Crystals of three elements, calculated volume per atom, density and formation energy

The table below lists the volume per atom, density and formation energy of 12 crystals of three elements, calculated at the PET-MAD-S 1.6 level with UPET. The mean atomic mass is derived from the formula, not from the calculations.

```
crystal            volume per atom (Å³)  density (g/cm³)  formation energy (eV/atom)  mean atomic mass (u)
MgBe2N2 (P-3m1)                     7.6            3.089                     −1.2297                 14.07
Mg4ClF7 (Pm)                       13.7            2.682                     −3.5085                 22.14
K2GeF6 (P-3m1)                     13.9            3.510                     −3.0226                 29.42
Mg3SeS2 (I-4m2)                    23.9            2.503                     −1.6031                 36.00
ScIn3N4 (Cm)                       15.3            6.030                     −0.5594                 55.68
Cd3Cl4F2 (I4/mmm)                  27.3            3.494                     −1.5853                 57.45
NbW2Si6 (C222)                     13.6            8.522                     −0.3297                 69.90
In4AsN3 (Cm)                       18.3            6.535                     −0.0020                 72.03
ScZnPd (Cmcm)                      17.1            7.026                     −0.7533                 72.25
Nb5Se2S2 (C2/m)                    18.0            7.038                     −0.9165                 76.29
Cu5AgSn2 (Pm)                      14.9            9.255                      0.0687                 82.88
In2Au2C3 (R3m)                     16.7            9.361                      1.3121                 94.23
```

At the top of the range for density is In2Au2C3, with 9.361 g/cm³. At the bottom is Mg3SeS2, with 2.503 g/cm³. Crystals whose density is higher mostly show a higher mean atomic mass as well.

This does not hold for every pair. MgBe2N2 has the higher density (3.089 g/cm³ against 2.503 g/cm³ for Mg3SeS2), yet its mean atomic mass is lower: 14.07 u against 36.00 u. Mg3SeS2 has heavier atoms than MgBe2N2 yet the lower density. This is due to its larger volume per atom, 23.9 Å³ as opposed to 7.6 Å³. For the 3 entries that contain magnesium, the mean density is 2.758 g/cm³. The remaining entries have a mean of 6.752 g/cm³.